**Elastic constant C44, minimum optical phonon frequency and transverse speed of sound for a set of crystals that contain oxygen**

The table lists 14 crystals that contain oxygen together with their elastic constant C44, minimum optical phonon frequency and transverse speed of sound, calculated with r2SCAN in the unnamed code.

```
crystal              structure  C44 (GPa)  min. optical phonon at Γ (cm⁻¹)  transverse speed of sound (km/s)
LuAl3O6                     R3      108.3                            157.0                               4.3
ZrHfGe2O8                  I-4       82.5                            155.6                               3.7
AlInO3                     R3c       98.5                            151.0                               4.2
Al3InO6                    R-3       79.1                            131.9                               4.9
YGaO3                      R32       63.1                            129.5                               3.5
SiO2                    P3_121       58.4                            129.4                               4.1
GeO2                    P3_121       34.6                            121.1                               2.5
Li2NbBiO6                  R-3       98.9                            120.5                               3.7
MgGaInO4                   R3m       75.1                            104.0                               3.5
ZrCdO3                     R3c       73.8                             90.7                               3.3
AlGaCu2O4                P-3m1       36.8                             63.2                               3.6
YAlO3         cubic perovskite      164.6                            −64.8                               5.3
CsLiMoO4                 F-43m       20.0                            −72.6                               2.0
BaSr2MgGe2O8             P-3m1       51.9                            −80.6                               3.4
```

The highest transverse speed of sound in the table belongs to YAlO3, with 5.3 km/s, and the lowest to CsLiMoO4, with 2.0 km/s. The transverse speed of sound and the elastic constant C44 tend to rise together across the table. An exception is AlGaCu2O4 compared with ZrCdO3. Although AlGaCu2O4 has the higher transverse speed of sound, 3.6 km/s against 3.3 km/s, its elastic constant C44 of 36.8 GPa is lower than the 73.8 GPa of ZrCdO3. Negative values among the phonon frequencies in the table stand for imaginary frequencies, and these mark the structure as unstable in its present form. It should be kept in mind that these calculations say nothing about whether all of the crystals can be made. Several of them exist only on paper.